### Computed mean nearest-neighbour distance and density for crystals that contain niobium

Calculated values of mean nearest-neighbour distance and density for 13 crystals that contain niobium are collected in the table. The calculations used MACE-MPA-0 in MACE. The column of mean atomic mass follows from the formula alone.

```json
[
  {"crystal": "NbPt3", "structure": "Cu3Au type", "mean atomic mass (u)": 169.54, "mean nearest-neighbour distance (Å)": 2.827, "density (g/cm³)": 17.6},
  {"crystal": "TaNbCo4", "structure": "F-43m", "mean atomic mass (u)": 84.93, "mean nearest-neighbour distance (Å)": 2.520, "density (g/cm³)": 11.0},
  {"crystal": "Nb6GaPb", "structure": "Pm-3", "mean atomic mass (u)": 104.29, "mean nearest-neighbour distance (Å)": 2.667, "density (g/cm³)": 9.4},
  {"crystal": "Nb4WC5", "structure": "R-3m", "mean atomic mass (u)": 61.55, "mean nearest-neighbour distance (Å)": 2.228, "density (g/cm³)": 9.1},
  {"crystal": "Nb3PtSi4", "structure": "Pm", "mean atomic mass (u)": 73.27, "mean nearest-neighbour distance (Å)": 2.482, "density (g/cm³)": 8.0},
  {"crystal": "ZrNb", "structure": "Cmmm", "mean atomic mass (u)": 92.06, "mean nearest-neighbour distance (Å)": 2.970, "density (g/cm³)": 7.5},
  {"crystal": "TiNbN2", "structure": "Pmm2", "mean atomic mass (u)": 42.20, "mean nearest-neighbour distance (Å)": 2.181, "density (g/cm³)": 6.8},
  {"crystal": "HfTiNb2O8", "structure": "Cmm2", "mean atomic mass (u)": 45.01, "mean nearest-neighbour distance (Å)": 2.035, "density (g/cm³)": 6.2},
  {"crystal": "KBaNbSnO6", "structure": "F-43m", "mean atomic mass (u)": 48.40, "mean nearest-neighbour distance (Å)": 2.209, "density (g/cm³)": 5.7},
  {"crystal": "Nb2ZnSe6", "structure": "P4_2/mnm", "mean atomic mass (u)": 80.56, "mean nearest-neighbour distance (Å)": 2.566, "density (g/cm³)": 5.6},
  {"crystal": "KSrZrNbO6", "structure": "P4/nmm", "mean atomic mass (u)": 40.68, "mean nearest-neighbour distance (Å)": 2.202, "density (g/cm³)": 4.8},
  {"crystal": "TiNbV2O8", "structure": "Pm", "mean atomic mass (u)": 30.89, "mean nearest-neighbour distance (Å)": 1.936, "density (g/cm³)": 4.6},
  {"crystal": "KNbS2", "structure": "P6_3/mmc", "mean atomic mass (u)": 49.03, "mean nearest-neighbour distance (Å)": 2.669, "density (g/cm³)": 4.0}
]
```

In most cases, the mean atomic mass is higher where the mean nearest-neighbour distance is larger. Against the trend, the mean atomic mass of KNbS2 (49.03 u) is lower than that of TaNbCo4 (84.93 u), even though the mean nearest-neighbour distance of KNbS2 is larger, 2.669 Å against 2.520 Å. The same kind of exception occurs for KSrZrNbO6 against HfTiNb2O8. With 2.202 Å, KSrZrNbO6 has the larger mean nearest-neighbour distance of the two (2.035 Å for HfTiNb2O8), while its mean atomic mass of 40.68 u is lower than the 45.01 u of HfTiNb2O8. ZrNb shows the largest mean nearest-neighbour distance here (2.970 Å), TiNbV2O8 the smallest (1.936 Å).